For 6 crystals of space group P4/mmm I computed the mean nearest-neighbour distance and shear modulus using BLYP as implemented in SIESTA 5.4.2. The values are collected below. Mean atomic masses follow from the formulas and are given here only for comparison.

\begin{tabular}{lrrr}
\hline
crystal & mean atomic mass (u) & mean nearest-neighbour distance (Å) & shear modulus (GPa) \\
\hline
Sc2PI3 & 84 & 2.8839 & 24.6 \\
Cu6PdRhN2 & 62 & 2.1321 & 57.0 \\
Sc2PBr3 & 60 & 2.7022 & 29.3 \\
VIr & 122 & 2.7054 & 98.8 \\
HfWO4 & 71 & 2.1842 & 107.3 \\
Na2Li4HgPb & 60 & 3.0290 & 10.0 \\
\hline
\end{tabular}

As a rule, a larger mean nearest-neighbour distance goes with a lower shear modulus in this table. An exception I find is VIr, whose mean nearest-neighbour distance (2.7054 Å) is larger than that of Cu6PdRhN2 (2.1321 Å) while its shear modulus (98.8 GPa) is higher than that of Cu6PdRhN2 (57.0 GPa). A similar mean nearest-neighbour distance does not mean a similar shear modulus here: Sc2PBr3 has 2.7022 Å and 29.3 GPa, VIr has 2.7054 Å and 98.8 GPa.